## Calculated values of Poisson's ratio, transverse speed of sound, longitudinal speed of sound and minimum optical phonon frequency for crystals of space group P6_3mc

Calculations with SevenNet-0 in SevenNet yield the Poisson's ratio, transverse speed of sound, longitudinal speed of sound and minimum optical phonon frequency for 15 crystals of space group P6_3mc. These values make up the table.

| crystal | Poisson's ratio | transverse speed of sound (km/s) | longitudinal speed of sound (km/s) | min. optical phonon at Γ (cm⁻¹) |
|---|---|---|---|---|
| MgAuSn | 0.43 | 0.99 | 2.8 | 36 |
| LiRuN | 0.38 | 1.53 | 3.4 | 23 |
| CuSeCN | 0.38 | 1.52 | 3.5 | 21 |
| CaInAsO | 0.28 | 2.20 | 4.0 | 41 |
| CaHgSO | 0.32 | 2.19 | 4.3 | 28 |
| CaGaAsO | 0.27 | 2.44 | 4.4 | 47 |
| MnZn4S5 | 0.33 | 2.54 | 5.1 | 22 |
| NbMnFe4 | 0.33 | 2.58 | 5.1 | 81 |
| MnFe4W | 0.33 | 2.59 | 5.2 | 73 |
| CaAlAsO | 0.27 | 2.97 | 5.3 | 62 |
| VMnFe4 | 0.33 | 2.81 | 5.5 | 67 |
| WSiC2 | 0.39 | 2.53 | 6.0 | 46 |
| TaSiC2 | 0.34 | 3.00 | 6.1 | 56 |
| NbSiC2 | 0.34 | 3.71 | 7.6 | 70 |
| ZrSi2C3 | 0.35 | 4.04 | 8.3 | 44 |

On the whole, the crystals with the higher minimum optical phonon frequency are also those with the higher transverse speed of sound. Compare NbMnFe4 with ZrSi2C3. The minimum optical phonon frequency is 81 cm⁻¹ for NbMnFe4 and 44 cm⁻¹ for ZrSi2C3. The transverse speed of sound, however, is 2.58 km/s for NbMnFe4 and 4.04 km/s for ZrSi2C3, so it is lower for NbMnFe4. Among these crystals, NbMnFe4 reaches the highest minimum optical phonon frequency. The crystal with the lowest minimum optical phonon frequency is CuSeCN. A mean minimum optical phonon frequency of 74 cm⁻¹ holds for the 3 crystals that contain iron. The rest have a mean of 41 cm⁻¹. Consider CaAlAsO 62 cm⁻¹, CaGaAsO 47 cm⁻¹, CaInAsO 41 cm⁻¹. These crystals differ in a single element from one group, and their minimum optical phonon frequency drops with every step down the group.